# A look at the effective hole mass and band gap of crystals of space group Imm2

I ran PBEsol calculations in SIESTA 5.4.2 for 11 crystals of space group Imm2, and the table collects the resulting effective hole mass and band gap. I include the mean atomic mass for reference. It depends only on the formula.

\begin{tabular}{lrrr}
\hline
crystal & hole mass (mₑ) & mean atomic mass (u) & band gap (eV) \\
\hline
HfSi2GeO8 & 1.6 & 36 & 2.51 \\
Be2HgTe2Se & 0.2 & 92 & 1.16 \\
AlGaInP3 & 0.2 & 51 & 1.46 \\
HfTi2Ni3Sn3 & 0.8 & 90 & 0.47 \\
ZrHfTi2O8 & 2.1 & 41 & 2.30 \\
Be4CdTe4S & 0.3 & 69 & 2.27 \\
Si3SnO8 & 1.3 & 28 & 3.12 \\
Mg2HgTe2Se & 0.3 & 97 & 1.16 \\
Ga2In3As2P3 & 0.1 & 73 & 0.41 \\
AlGaTlP3 & 0.2 & 66 & 0.97 \\
Mg2Sn3O5 & 0.7 & 48 & 1.20 \\
\hline
\end{tabular}

If I sort the table by band gap, Si3SnO8 comes out on top at 3.12 eV and Ga2In3As2P3 at the bottom at 0.41 eV. Crystals with a higher mean atomic mass mostly turn out to have a smaller band gap. The tendency does not hold for Mg2HgTe2Se compared with Ga2In3As2P3. Although the mean atomic mass of Mg2HgTe2Se is higher (97 u against 73 u), its band gap, 1.16 eV, is larger than the 0.41 eV of Ga2In3As2P3. I found another exception in Be4CdTe4S and Mg2Sn3O5. Although Be4CdTe4S has the higher mean atomic mass of the two, 69 u versus 48 u, its band gap is larger: 2.27 eV against 1.20 eV for Mg2Sn3O5.